We calculated the Young's modulus, electronic permittivity, bulk modulus and static permittivity of 14 crystals that contain indium with PBEsol in VASP 6.6.1. The table gives the values.

```
crystal     structure  Young's modulus (GPa)  electronic relative permittivity  bulk modulus (GPa)  static relative permittivity
NaInF4           R-3m                   70.8                              2.35                  64                          8.53
Al4GaInP6        P3m1                  111.8                              9.09                  83                         11.41
Al2InP3          Imm2                  104.6                              9.09                  80                         11.56
Al2GaIn2P5         Cm                  104.0                              9.83                  78                         12.34
LuAl2InO6          R3                  251.2                              4.12                 171                         14.44
Sc2GaInO6          Cm                  125.2                              4.60                 111                         16.13
TaNbIn2O8          P2                  181.6                              5.12                 178                         18.96
In2SeS         Pmn2_1                   49.6                             12.19                  33                         21.18
NbInS2O2         P2_1                   96.6                              9.28                  72                         22.60
Li2LuInO4       I-4m2                  131.1                              4.11                 102                         23.66
ScAl2In3N6       C2/m                  309.6                              8.07                 209                         35.51
Sc2AlInN4          Cm                  333.0                              8.73                 211                         41.13
YScIn2N4         P2/m                  249.3                              9.07                 183                         47.73
Ga2InN3         P-3m1                  301.9                              9.05                 209                         90.32
```

Crystals with a higher Young's modulus mostly had a higher bulk modulus as well. Comparing LuAl2InO6 with TaNbIn2O8 went against the tendency: the Young's modulus of LuAl2InO6 was higher (251.2 GPa against 181.6 GPa), yet its bulk modulus was lower (171 GPa against 178 GPa).

The results did not tell us which of these crystals can actually be made, and some of them have so far existed only on paper.